The table lists the outward shift of the neighbours and maximum shift of a host atom of 9 phosphorus vacancies, calculated with r2SCAN in VASP 6.6.1.

```
crystal    crystal structure                                               defect  mean outward shift of neighbours (Å)  max. shift of a host atom (Å)
In2SbP                  P3m1                          P vacancy, cell of 35 atoms                                 −0.36                          1.293
In4SbAsP2                R3m            P vacancy (site 2 of 2), cell of 31 atoms                                 −0.32                          1.208
GaIn2AsP2               P3m1  P vacancy (next to 3 Ga and 1 In), cell of 23 atoms                                 −0.09                          0.791
Al5As3P2                 R3m            P vacancy (site 1 of 2), cell of 39 atoms                                 −0.15                          0.479
AlIn4P5                  R3m            P vacancy (site 2 of 5), cell of 29 atoms                                 −0.27                          0.478
Al5InP6                 P3m1            P vacancy (site 5 of 6), cell of 47 atoms                                 −0.13                          0.370
AlBP2                   P3m1            P vacancy (site 5 of 6), cell of 47 atoms                                  0.31                          0.307
SrCuP               P6_3/mmc                          P vacancy, cell of 23 atoms                                  0.27                          0.265
Ca2Cu6P5              I4/mmm            P vacancy (site 3 of 3), cell of 25 atoms                                  0.00                          0.130
```

In most cases, a crystal with a larger outward shift of the neighbours has a smaller maximum shift of a host atom. Compare the P vacancy in GaIn2AsP2 with the P vacancy in AlIn4P5. The outward shift of the neighbours of the P vacancy in GaIn2AsP2 is larger (−0.09 Å against −0.27 Å), while its maximum shift of a host atom is larger (0.791 Å against 0.478 Å). Likewise, the P vacancy in AlBP2 does not fit the pattern when set beside the P vacancy in Ca2Cu6P5. Its outward shift of the neighbours is larger (0.31 Å against 0.00 Å), yet the maximum shift of a host atom of the P vacancy in AlBP2 is larger than that of the P vacancy in Ca2Cu6P5, 0.307 Å against 0.130 Å. Of all the crystals listed, the P vacancy in AlBP2 has the largest outward shift of the neighbours (0.31 Å) and the P vacancy in In2SbP the smallest (−0.36 Å). Grouping the crystals helps here: the 5 that contain indium have a mean outward shift of the neighbours of −0.23 Å, the rest a mean of 0.11 Å.